Listed below are 10 point defects in crystals that contain nitrogen. For each, the defect formation energy, maximum shift of a host atom and outward shift of the neighbours were obtained by calculation with PET-OMAD-S in UPET 0.3.1.

| crystal | crystal structure | defect | defect formation energy (eV) | max. shift of a host atom (Å) | mean outward shift of neighbours (Å) |
|---|---|---|---|---|---|
| Ti2AlN | Cmcm | N vacancy, −0.5% biaxial strain in the (10-10) plane, cell of 31 atoms | 4.99 | 0.05 | 0.04 |
| ZrTi5N6 | P-3m1 | Ti vacancy (site 1 of 3), cell of 47 atoms | 4.06 | 0.09 | 0.07 |
| ZrHfN2 | P-6m2 | N vacancy, cell of 35 atoms | 3.35 | 0.06 | 0.04 |
| Ta4NbN5 | P-6m2 | Ta vacancy (site 1 of 2), cell of 39 atoms | 2.79 | 0.13 | 0.08 |
| WMo3N4 | P-6m2 | N vacancy (next to 6 Mo), cell of 31 atoms | 1.69 | 0.05 | -0.03 |
| Mg3ZnN | Pm-3m | N vacancy, cell of 39 atoms | 1.30 | 0.08 | 0.05 |
| TiWN2 | P3m1 | W vacancy (site 2 of 2), cell of 31 atoms | 1.18 | 0.36 | 0.08 |
| YSc4N5 | Immm | Y-on-Sc antisite (site 1 of 2), cell of 30 atoms | 0.68 | 0.07 | 0.07 |
| Zr3WMo2N6 | R3 | W-on-Mo antisite (site 2 of 2), cell of 36 atoms | 0.60 | 0.04 | -0.02 |
| HfTaNbN3 | P2_1/m | Ta vacancy, cell of 23 atoms | 0.33 | 0.26 | 0.07 |

The 3 crystals that contain tungsten have a mean outward shift of the neighbours of 0.01 Å. For the remaining crystals the mean is 0.06 Å. A larger outward shift of the neighbours goes, as a rule, with a larger maximum shift of a host atom. The tendency does not hold for the Ta vacancy in Ta4NbN5 and the Ta vacancy in HfTaNbN3. With an outward shift of the neighbours of 0.08 Å, the Ta vacancy in Ta4NbN5 exceeds the Ta vacancy in HfTaNbN3 (0.07 Å), but the maximum shift of a host atom of the Ta vacancy in Ta4NbN5, 0.13 Å, is smaller than that of the Ta vacancy in HfTaNbN3, 0.26 Å.

Each defect is neutral, and its energy is computed for atoms exchanged with the pure elements.